Minimum direct gaps of crystals that contain oxygen

We calculate the minimum direct gaps of 8 crystals that contain oxygen. We use PBE0-1/3 and run the calculations in VASP 6.6.1. The table below shows the results. Before these calculations we relax all structures with HSE06. We list the mean atomic mass for comparison. It comes from the formula, not from the calculations.

| crystal | structure | minimum direct gap (eV) | mean atomic mass (u) |
|---|---|---|---|
| Mg5HgO6 | P-6m2 | 2.427 | 34.84 |
| CaZrAl2O6 | R32 | 6.890 | 28.13 |
| Mg5CdO6 | P-6m2 | 4.702 | 27.49 |
| ZrAl2PbO6 | R32 | 5.438 | 44.84 |
| BaZrAl2O6 | R32 | 6.134 | 37.85 |
| Mg5ZnO6 | P-6m2 | 6.091 | 23.57 |
| In2Ge2O7 | C2/m | 5.473 | 44.26 |
| SrZrAl2O6 | R32 | 6.608 | 32.88 |

The minimum direct gap ranges from 2.427 eV for Mg5HgO6 to 6.890 eV for CaZrAl2O6. Compare the minimum direct gap with the mean atomic mass. No clear trend links them in this set. Group the crystals. Those that contain magnesium (3 of them) average 4.407 eV in minimum direct gap. The remaining ones average 6.109 eV. Compare BaZrAl2O6 with Mg5ZnO6. The minimum direct gap is almost equal (6.134 eV and 6.091 eV). The mean atomic mass is not (37.85 u and 23.57 u).